Density of states near the Fermi level, lattice parameter a and Fermi velocity of crystals of the Cu3Au type that contain platinum

For 9 crystals of the Cu3Au type that contain platinum, the density of states near the Fermi level, lattice parameter a and Fermi velocity given here were computed at the rSCAN level using VASP.

```
crystal,DOS within 0.2 eV of the Fermi level (states/eV per atom),a (Å),mean Fermi velocity (×10⁵ m/s)
Al3Pt,0.4,3.8970,6.87
YPt3,0.6,4.0981,4.31
LuPt3,0.7,4.0597,4.17
ScPt3,0.7,3.9836,4.02
InPt3,0.7,4.0181,4.18
FePt3,0.8,3.8900,4.08
Fe3Pt,1.0,3.7383,3.06
PtRu3,1.0,3.8182,6.24
Ni3Pt,1.3,3.6206,2.90
```

The densities of states near the Fermi level and lattice parameters a broadly run against each other: where the density of states near the Fermi level is higher, the lattice parameter a is mostly smaller. One departure concerns LuPt3 and Al3Pt. The density of states near the Fermi level is 0.7 states/eV per atom for LuPt3 and 0.4 states/eV per atom for Al3Pt, while the lattice parameter a is 4.0597 Å and 3.8970 Å respectively, so the lattice parameter a of LuPt3 is larger despite the higher density of states near the Fermi level. The lattice parameter a is largest for YPt3 and smallest for Ni3Pt, with values of 4.0981 Å and 3.6206 Å respectively.